Below are the shear modulus and density of 13 crystals that contain tungsten. All values come from MACE-MPA-0 calculations run in MACE 0.3.16.

| crystal | shear modulus (GPa) | density (g/cm³) |
|---|---|---|
| TiIrRuW (P4mm) | 56 | 14.534 |
| Ru3WO8 (Cmmm) | 60 | 7.593 |
| TiWSiC (R3m) | 76 | 8.768 |
| ZrW5N6 (C2/m) | 90 | 13.783 |
| CoWSi2Ge2 (P4/mmm) | 90 | 9.051 |
| Co4WMo (F-43m) | 102 | 11.889 |
| NbWMo3 (Fmm2) | 107 | 11.574 |
| TaWMo2 (Cmm2) | 117 | 14.073 |
| Hf2V2WC5 (R-3m) | 177 | 11.015 |
| VWB4 (Pmma) | 190 | 9.252 |
| W4Si7Ge (Amm2) | 191 | 10.143 |
| W3MoSi8 (P2/m) | 195 | 8.925 |
| W2MoN3 (P-6m2) | 209 | 14.164 |

Looking at the density, TiIrRuW comes out on top with 14.534 g/cm³, and Ru3WO8 comes last with 7.593 g/cm³. Comparing the density with the shear modulus across the table shows no clear pattern. The density barely differs between TiWSiC (8.768 g/cm³) and W3MoSi8 (8.925 g/cm³), yet the shear modulus is 76 GPa for the first and 195 GPa for the second.